# Maximum shift of a host atom and defect formation energy of point defects in crystals that contain selenium

Below are 9 point defects in crystals that contain selenium. For each, the maximum shift of a host atom and defect formation energy are given. The values come from PET-OMat-S calculations in UPET.

```
crystal     crystal structure                                                               defect  max. shift of a host atom (Å)  defect formation energy (eV)
Sn3Pb3Se5S               P3m1                           Sn vacancy (site 2 of 3), cell of 35 atoms                           0.20                         0.780
ZrSeS                       –           Zr vacancy (next to 2 S and 4 Se), sheet, cell of 35 atoms                           0.81                         6.184
NiAsSe                  P2_13                                  Ni-on-As antisite, cell of 24 atoms                           0.25                         1.441
MgSe                rock salt                                         Mg vacancy, cell of 53 atoms                           0.09                         0.535
ZrHfTaSe6                   –          Se vacancy (next to 2 Hf and 1 Ta), sheet, cell of 26 atoms                           0.34                         2.784
SnSeS                       –              Se-on-S antisite (site 2 of 3), sheet, cell of 27 atoms                           0.03                         0.045
Tl3AsSe2S                  Cm                                   S-on-Se antisite, cell of 28 atoms                           0.09                         0.010
Sn3Se5S                     –                   Sn vacancy (next to 6 Se), sheet, cell of 26 atoms                           1.19                         3.717
ZnCdSe2                 P-4m2  Se vacancy, +3% biaxial strain in the (001) plane, cell of 31 atoms                           0.74                         2.589
```

The defect formation energy and the maximum shift of a host atom tend to rise together. A higher defect formation energy usually comes with a larger maximum shift of a host atom. Not every pair fits. For the Zr vacancy in ZrSeS the defect formation energy is 6.184 eV and the maximum shift of a host atom is 0.81 Å. For the Sn vacancy in Sn3Se5S they are 3.717 eV and 1.19 Å. The maximum shift of a host atom of the Zr vacancy in ZrSeS is smaller, although its defect formation energy is higher. Of all entries, the Sn vacancy in Sn3Se5S has the largest maximum shift of a host atom: 1.19 Å. At the other end is the Se-on-S antisite in SnSeS, with 0.03 Å.